### The net spin moment per atom and formation energy of crystals that contain bismuth

In the following table I have gathered the net spin moment per atom and formation energy of 9 crystals that contain bismuth, which were obtained from PBE calculations carried out in VASP. It should be said that the mean atomic mass does not come from the calculations but simply from the formula of each crystal.

| crystal | net moment per atom (μB) | formation energy (eV/atom) | mean atomic mass (u) |
|---|---|---|---|
| Sc2FeBiO6 (R3) | 0.5 | -2.297 | 45 |
| Cr2BiAsO6 (R3) | 0.6 | -1.405 | 48 |
| Fe3Pd2BiAs (Fd-3m) | 1.1 | 0.141 | 95 |
| CeMgBiSb (P4/nmm) | 0.4 | -0.582 | 124 |
| Y11Co4Bi9 (Cmmm) | 0.0 | -0.493 | 129 |
| LaFeBi (Pnma) | 0.7 | -0.255 | 135 |
| NaCr4Bi12 (Immm) | 0.0 | 0.181 | 161 |
| SrNiBi4 (Pmma) | 0.0 | -0.159 | 164 |
| Tl2NiAuBi2 (Pna2_1) | 0.0 | 0.021 | 180 |

The 3 crystals that contain iron have a mean net spin moment per atom of 0.8 μB, compared with 0.2 μB for the rest. Crystals with a higher mean atomic mass tend to have a smaller net spin moment per atom, although this is a general tendency and not a strict rule. When Fe3Pd2BiAs and Sc2FeBiO6 are compared, the tendency is reversed: Fe3Pd2BiAs has the higher mean atomic mass, 95 u against 45 u, yet its net spin moment per atom is larger, 1.1 μB against 0.5 μB.